**Calculated band gaps of crystals that contain gallium**

Listed: band gaps of 9 crystals that contain gallium, computed with HSE06 in VASP 6.6.1. The crystal structures had been relaxed with a different method, r2SCAN, before these calculations. The mean atomic mass is not a calculated result. It follows from the formula.

\begin{tabular}{lrrr}
\hline
crystal & structure & mean atomic mass (u) & band gap (eV) \\
\hline
AgGaS2 & P3m1 & 60 & 1.8 \\
Al5GaN6 & P-6m2 & 24 & 4.1 \\
AlGa2InAs4 & P-42m & 73 & 1.3 \\
Al2GaIn2Sb3As2 & Pm & 87 & 0.6 \\
Ga2TeS & P4/mmm & 75 & 0.0 \\
GaRu3 & Cu3Au type & 93 & 0.0 \\
AgGaS2 & I4/mcm & 60 & 1.0 \\
Ga2TeS & Fmmm & 75 & 0.3 \\
AlGa2Sb3 & P3m1 & 89 & 1.0 \\
\hline
\end{tabular}

Where the mean atomic mass is higher, the band gap is usually smaller. Compare AlGa2Sb3 (mean atomic mass 89 u, band gap 1.0 eV) with Ga2TeS (P4/mmm) (mean atomic mass 75 u, band gap 0.0 eV). AlGa2Sb3 has the higher mean atomic mass, yet the larger band gap. The mean band gap is 1.8 eV for the 4 crystals that contain aluminium and 0.6 eV for all others.